## Defect formation energy and outward shift of the neighbours, computed for tantalum vacancies

SevenNet 0.13.0 calculations with SevenNet-0 supplied the defect formation energy and outward shift of the neighbours of the 8 tantalum vacancies tabulated below.

```
crystal   crystal structure                                                                                defect  defect formation energy (eV)  mean outward shift of neighbours (Å)
TiTaSi2                R-3m                                                          Ta vacancy, cell of 27 atoms                         0.103                                -0.490
TiTaAl2                Amm2                                            Ta vacancy (site 3 of 3), cell of 23 atoms                         1.673                                -0.038
Ta3V                   P2/m  Ta vacancy (14-fold site), −0.8% biaxial strain in the (001) plane, cell of 31 atoms                         2.098                                -0.053
Ta                      bcc                                                          Ta vacancy, cell of 31 atoms                         2.647                                -0.072
Ta4Co3               P6/mmm                                           Ta vacancy (15-fold site), cell of 27 atoms                         3.186                                 0.005
TaSiC2                  R3m                                                          Ta vacancy, cell of 27 atoms                         4.777                                 0.108
ZrTaC2                 R-3m                                                          Ta vacancy, cell of 27 atoms                         5.333                                 0.113
KLiTa2O6                 C2                                            Ta vacancy (site 1 of 2), cell of 29 atoms                        15.392                                -0.012
```

In most cases, a crystal whose outward shift of the neighbours is larger also has a higher defect formation energy. The Ta vacancy in TiTaAl2 runs against this tendency: its outward shift of the neighbours of -0.038 Å is larger than that of the Ta vacancy in Ta (-0.072 Å), yet its defect formation energy, 1.673 eV, is lower than the 2.647 eV of the Ta vacancy in Ta. Neutral defects are assumed throughout, with energies for atoms exchanged with the pure elements.